Survey of density and mean nearest-neighbour distance in crystals of two elements

For this screening we calculated the density and mean nearest-neighbour distance of 12 crystals of two elements using SevenNet-l3i5 as implemented in SevenNet 0.13.0, and the results are collected in the table. The mean atomic mass listed for each crystal is fixed by its formula and is not an outcome of the calculations.

| crystal | density (g/cm³) | mean nearest-neighbour distance (Å) | mean atomic mass (u) |
|---|---|---|---|
| SiO2 (P6_522) | 1.81 | 1.616 | 20 |
| Na3N (P6/mmm) | 1.67 | 2.483 | 21 |
| In2O3 (Ia-3) | 6.75 | 2.169 | 56 |
| Fe3Ni2 (P4/mmm) | 8.29 | 2.508 | 57 |
| In2S3 (R-3c) | 4.72 | 2.592 | 65 |
| Co5Ru (P-3m1) | 9.41 | 2.486 | 66 |
| CuSe (zinc blende) | 5.73 | 2.376 | 71 |
| Mn3Sb (Cu3Au type) | 8.59 | 2.696 | 72 |
| PtO2 (rutile) | 10.99 | 2.013 | 76 |
| CoPd (R-3m) | 10.19 | 2.652 | 83 |
| ZnCd3 (Cu3Au type) | 8.00 | 3.091 | 101 |
| PtSn2 (P31m) | 10.21 | 2.738 | 144 |

Among these crystals, ZnCd3 has the largest mean nearest-neighbour distance, at 3.091 Å, while SiO2 has the smallest mean nearest-neighbour distance, at 1.616 Å. Crystals with a higher mean atomic mass mostly have a larger mean nearest-neighbour distance as well, though the trend is not strict. An exception to this trend shows up with PtO2 and Fe3Ni2. Although PtO2 has the higher mean atomic mass of the two (76 u against 57 u), its mean nearest-neighbour distance is smaller, at 2.013 Å against 2.508 Å.